This table contains 9 crystals that contain sulfur together with their band gap, effective hole mass and formation energy. None of the values were taken from elsewhere, since I calculated all of them with r2SCAN in VASP.

```
crystal             band gap (eV)  hole mass (mₑ)  formation energy (eV/atom)
K2TaAgS4 (Fddd)               2.8             1.4                       −1.21
LaLuS3 (Pnma)                 2.7             0.5                       −2.46
AlGaTeS2 (Pmm2)               2.6             1.9                       −0.87
Na6ZnSe3S (P6_3mc)            2.5             0.7                       −1.23
Bi2SeSI2 (Pmc2_1)             1.9             1.5                       −0.56
Zn3Cd3SeS5 (P3m1)             1.7             0.4                       −0.84
ZnCd2HgS4 (P1)                1.2             0.4                       −0.68
ZrPtSn2S8 (C2/m)              0.9             0.9                       −0.76
Cd2HgSeS2 (Cm)                0.7             0.2                       −0.58
```

In general I found that a higher formation energy goes together with a smaller band gap, but not in every case. An example that breaks the pattern is Bi2SeSI2 compared with ZrPtSn2S8. Its formation energy (−0.56 eV/atom) is higher than that of ZrPtSn2S8 (−0.76 eV/atom), and still its band gap (1.9 eV) is larger than the 0.9 eV of ZrPtSn2S8. I found the largest band gap for K2TaAgS4, at 2.8 eV, while the smallest belongs to Cd2HgSeS2, at 0.7 eV. Averaged over the 3 crystals that contain cadmium, the band gap is 1.2 eV. For the remaining crystals the average is 2.2 eV.